Calculated band gap on the k-point mesh and volume per atom of 6 crystals that contain iron (PBE+U, VASP). A gap below 0.1 eV counts as zero.

| crystal | gap on the k-point mesh (eV) | volume per atom (Å³) |
|---|---|---|
| FePtSn2O6 (Cmmm) | 0.0 | 12.7 |
| MnFe2F9 (C2/m) | 1.3 | 14.9 |
| Na4MgFe3F12 (Im-3m) | 2.4 | 13.6 |
| BaFe2C2O7 (Cmcm) | 2.8 | 14.4 |
| GaTl2FeF7 (Imma) | 3.1 | 16.5 |
| Sm3TbFe4O12 (P-42m) | 3.1 | 11.7 |

These entries show no clear dependence of the band gap on the k-point mesh on the volume per atom.